**Computed gap between filled and empty levels, maximum shift of a host atom and defect formation energy of point defects in crystals that contain titanium**

For 11 point defects in crystals that contain titanium, the gap between filled and empty levels, maximum shift of a host atom and defect formation energy given below were calculated with PBEsol using VASP 6.6.1.

```
crystal     crystal structure                                             defect  gap between filled and empty levels (eV)  max. shift of a host atom (Å)  defect formation energy (eV)
Ba3HfTi2O9                 Cm         Ba vacancy (site 1 of 3), cell of 29 atoms                                     0.000                          0.165                           8.8
TiSi3O8                  Cmmm          O vacancy (site 2 of 3), cell of 23 atoms                                     0.763                          0.285                           5.9
HfTiSi2O8                  P3          O vacancy (site 4 of 4), cell of 35 atoms                                     2.595                          0.400                           5.7
TiRuTe           half-Heusler                       Te vacancy, cell of 23 atoms                                     0.126                          0.025                           5.4
Ba2TiSnO6               Fm-3m                Sn-on-Ti antisite, cell of 40 atoms                                     2.621                          0.058                           4.8
NaTi2BiO6                P4mm          O vacancy (4-fold site), cell of 29 atoms                                     0.883                          0.725                           4.3
TiMnO3                    R3c                Mn-on-Ti antisite, cell of 40 atoms                                     0.086                          0.131                           4.3
TiSnPb2O6                I4mm          O vacancy (site 2 of 3), cell of 29 atoms                                     1.748                          0.631                           3.1
ZrHf2TiO8                  Pm                  Ti interstitial, cell of 25 atoms                                     0.284                          0.203                           2.4
Zr2HfTiO8                Immm                Hf-on-Zr antisite, cell of 36 atoms                                     2.553                          0.021                          -0.4
ZrTi3O8                  Cmmm  Zr-on-Ti antisite (site 2 of 2), cell of 24 atoms                                     2.145                          0.126                          -0.8
```

Among the crystals listed, the O vacancy in NaTi2BiO6 has the largest maximum shift of a host atom, at 0.725 Å, and the Hf-on-Zr antisite in Zr2HfTiO8 the smallest maximum shift of a host atom, at 0.021 Å. No consistent trend connects the maximum shift of a host atom with the defect formation energy in this table.